### Calculated formation energy, mean nearest-neighbour distance and density of crystals that contain copper

Calculations with LDA in SIESTA 5.4.2 yield the formation energy, mean nearest-neighbour distance and density of 11 crystals that contain copper, which the table collects. Mean atomic masses are given by the formula of each crystal and are not calculated results.

| crystal | formation energy (eV/atom) | mean atomic mass (u) | mean nearest-neighbour distance (Å) | density (g/cm³) |
|---|---|---|---|---|
| Cr2CuAgO4 (C2/m) | -1.5785 | 42.4 | 1.92 | 6.5 |
| CaCuSO (Pmmm) | -1.4423 | 37.9 | 2.21 | 4.1 |
| NiCu2O4 (I4_1/a) | -0.9032 | 35.7 | 1.84 | 6.6 |
| Al2CuGeS5 (P3m1) | -0.8958 | 38.9 | 2.39 | 3.9 |
| Cu2PtO4 (I4_1/a) | -0.7771 | 55.2 | 1.88 | 9.1 |
| LiZr4CuSb6 (I-42m) | -0.5371 | 97.2 | 2.85 | 7.5 |
| Al2CuAgTe4 (Ama2) | -0.1689 | 92.0 | 2.57 | 5.4 |
| Al2Co5Cu (P3m1) | -0.0796 | 51.5 | 2.41 | 7.8 |
| Cu3Sn (P6_3/mmc) | 0.0076 | 77.3 | 2.56 | 9.5 |
| InCu5 (Pmm2) | 0.1028 | 72.1 | 2.46 | 9.5 |
| CuAsH4 (Cmmm) | 0.3084 | 23.8 | 1.78 | 4.6 |

No crystal here exceeds LiZr4CuSb6 in mean nearest-neighbour distance, and none falls below CuAsH4. As a tendency, the mean atomic mass is higher in those crystals whose mean nearest-neighbour distance is larger. The tendency does not hold for Al2CuGeS5 and Cu2PtO4. Although Al2CuGeS5 has a larger mean nearest-neighbour distance (2.39 Å, compared with 1.88 Å), its mean atomic mass is lower: 38.9 u against 55.2 u.